### Calculated bulk modulus, estimated Vickers hardness and mean nearest-neighbour distance of crystals of four elements

The following table contains calculated bulk modulus, estimated Vickers hardness and mean nearest-neighbour distance for 6 crystals of four elements. The calculations used PBE+D4 as implemented in CP2K.

```
crystal	structure	bulk modulus (GPa)	estimated Vickers hardness (GPa)	mean nearest-neighbour distance (Å)
In3SbAsP	Cm	52.3	3.7	2.62
Al3BSb2As2	Amm2	69.5	6.0	2.37
Al3InSb2As2	Amm2	58.1	4.7	2.56
AlIn2AsP2	P3m1	67.1	5.1	2.50
In4SbAsP2	P-4m2	55.1	3.8	2.62
Al3SbAsP	Cm	69.6	5.9	2.43
```

The table shows a tendency for the mean nearest-neighbour distance and the estimated Vickers hardness to vary in opposite directions. Of the crystals listed, Al3BSb2As2 has the highest estimated Vickers hardness (6.0 GPa) and In3SbAsP the lowest (3.7 GPa).